## Table of formation energy and volume per atom for crystals that contain phosphorus

Here you find 13 crystals that contain phosphorus with their formation energy and volume per atom, each calculated with PBE in VASP 6.6.1.

```
crystal	structure	formation energy (eV/atom)	volume per atom (Å³)
Cr4PtPC2	Ibam	0.16	10.5
Cr2NiP	I-4	-0.38	11.3
Co2ReWP2	Pmn2_1	-0.40	12.1
NbV4Ni4P4	I4/m	-0.74	12.3
WP	rock salt	0.40	15.3
Mn3Pt20P6	Fm-3m	-0.26	15.5
Li2Mn2AsP	P4mm	-0.57	15.6
Ge3P2N2	Pm	0.20	16.5
Ta3NbP4	P3m1	-0.13	19.5
Ho3Sc3MnP4	P6_3mc	-1.02	19.6
AgPSe2	C2/m	-0.03	24.4
AlGa4Sb2AsP2	Cm	-0.28	24.8
AlIn5Sb4P2	P3m1	-0.12	31.9
```

The formation energy is highest for WP, at 0.40 eV/atom, and lowest for Ho3Sc3MnP4, at −1.02 eV/atom. Knowing the formation energy of a crystal here tells you little about its volume per atom.